# Calculated bulk modulus and mean nearest-neighbour distance for crystals that contain gallium

Using VASP with PBE, we computed the bulk modulus and mean nearest-neighbour distance of 8 crystals that contain gallium. The results are listed in the table.

\begin{tabular}{lrrr}
\hline
crystal & structure & bulk modulus (GPa) & mean nearest-neighbour distance (Å) \\
\hline
ScGaN2 & R-3m & 201.1 & 2.188 \\
ScAl2GaO6 & R3 & 197.9 & 1.917 \\
GaIn3Sb2As2 & P-4m2 & 44.1 & 2.700 \\
Al2Ga2InSb5 & Imm2 & 46.1 & 2.708 \\
Ga3InSb4 & Pm & 42.1 & 2.710 \\
Al2Ga2Sb2AsP & Pm & 55.8 & 2.495 \\
GaInAsN & Pmm2 & 81.2 & 2.206 \\
GaP & R-3m & 69.4 & 2.309 \\
\hline
\end{tabular}

I found that a higher bulk modulus usually went together with a smaller mean nearest-neighbour distance. ScGaN2 and ScAl2GaO6 went against this. With 201.1 GPa, ScGaN2 had a higher bulk modulus than ScAl2GaO6, which had 197.9 GPa. Even so, the mean nearest-neighbour distance of ScGaN2, 2.188 Å, was larger than that of ScAl2GaO6, 1.917 Å. At the top end, the mean nearest-neighbour distance of Ga3InSb4 was 2.710 Å. At the bottom end was ScAl2GaO6, with a mean nearest-neighbour distance of 1.917 Å.